**On the density, mean nearest-neighbour distance and band gap of crystals that contain antimony**

Calculations with LDA in SIESTA 5.4.2 yield the density, mean nearest-neighbour distance and band gap for 8 crystals that contain antimony. These values make up the table. The mean atomic mass is not a result of the calculations. It follows directly from the formula.

| crystal | structure | density (g/cm³) | mean atomic mass (u) | mean nearest-neighbour distance (Å) | band gap (eV) |
|---|---|---|---|---|---|
| ZnSiSb2 | P3m1 | 5.15 | 84.25 | 2.575 | 0.000 |
| Al2GaIn3Sb6 | Cm | 5.32 | 99.89 | 2.685 | 0.162 |
| GaSb3Te5S | R3m | 6.47 | 110.51 | 2.909 | 0.000 |
| Ni8Cu2Ag2Sn3Sb | I4/mmm | 10.12 | 80.64 | 2.542 | 0.000 |
| NiSbS | P2_13 | 7.20 | 70.84 | 2.373 | 0.000 |
| Al2In3Sb3P2 | Imm2 | 4.87 | 82.57 | 2.588 | 0.295 |
| Al5B2Sb2As5 | R3m | 4.34 | 55.33 | 2.341 | 0.793 |
| ScSb3Te5S | R3m | 6.16 | 108.03 | 2.908 | 0.334 |

The density and the band gap broadly run in opposite directions. The tendency does not hold for ScSb3Te5S and ZnSiSb2. Although the density is higher for ScSb3Te5S, at 6.16 g/cm³ compared with 5.15 g/cm³, its band gap of 0.334 eV is larger than the 0.000 eV of ZnSiSb2. The 3 crystals that contain aluminium have a mean band gap of 0.417 eV. The others average 0.067 eV. Calculations with LDA usually underestimate band gaps compared with measurement. LDA tends to underestimate volumes slightly. It therefore tends to overestimate densities slightly. A calculation of this kind does not prove that a crystal can be made. Some of the crystals here exist only on paper.